## Table of band gap, formation energy and lattice parameter a: crystals of space group I-42m that contain sulfur

Logged here are 8 crystals of space group I-42m that contain sulfur with their band gap, formation energy and lattice parameter a, computed at the PBE level using GPAW 26.7.0.

| crystal | band gap (eV) | formation energy (eV/atom) | a (Å) |
|---|---|---|---|
| Na3PS4 | 2.7 | -0.847 | 6.190 |
| TiCu4S4 | 1.4 | -0.619 | 5.466 |
| Zn2GaCuS4 | 1.1 | -0.702 | 5.422 |
| Zr3HfS8 | 1.0 | -1.355 | 6.241 |
| KAg2SbS4 | 0.5 | -0.394 | 6.786 |
| FeCu2SnS4 | 0.0 | -0.347 | 5.484 |
| CrCu2SnS4 | 0.0 | -0.356 | 5.665 |
| ZrAu4S4 | 0.0 | -0.326 | 6.007 |

Of the crystals listed, KAg2SbS4 has the largest lattice parameter a, at 6.786 Å, whilst Zn2GaCuS4 has the smallest, at 5.422 Å. In this table there is no clear relation between formation energy and lattice parameter a. Splitting the table, the 4 crystals that contain copper average 5.509 Å in lattice parameter a, and the rest average 6.306 Å.

Measured band gaps are usually larger than those obtained with PBE.